**Volume per atom and density in crystals of three elements, computed values**

Calculated values only: volume per atom and density of 9 crystals of three elements, obtained with UPET at the PET-OMat-S level. The mean atomic mass is not a calculated result. It follows directly from the formula.

| crystal | mean atomic mass (u) | volume per atom (Å³) | density (g/cm³) |
|---|---|---|---|
| TaWN2 (P4/mmm) | 98 | 10.63 | 15.3 |
| Fe3Ni3Pt2 (Pmmm) | 92 | 12.51 | 12.2 |
| ZrTiO4 (I-4m2) | 34 | 13.14 | 4.3 |
| V3Fe3Sn2 (P-6m2) | 70 | 14.70 | 7.9 |
| Zn3Al2Pd3 (Pmm2) | 71 | 14.79 | 8.0 |
| FeSeS (P2_12_12) | 56 | 15.16 | 6.1 |
| Ti2Al6Mo (C222) | 39 | 16.32 | 4.0 |
| Mg3TeC (Pm-3m) | 43 | 18.15 | 3.9 |
| Si2GeSn (P3m1) | 62 | 24.82 | 4.1 |

At 15.3 g/cm³, the density of TaWN2 is the highest in the set, while Mg3TeC sits at the bottom with 3.9 g/cm³. A higher density tends to come with a higher mean atomic mass in this set. Compare ZrTiO4 with Mg3TeC. The density of ZrTiO4 is 4.3 g/cm³, that of Mg3TeC 3.9 g/cm³, and yet the mean atomic mass of ZrTiO4 (34 u) is lower than that of Mg3TeC (43 u). More room per atom (18.15 Å³ against 13.14 Å³) makes Mg3TeC less dense than ZrTiO4, even though its atoms are heavier. That follows from density being mean atomic mass divided by volume per atom.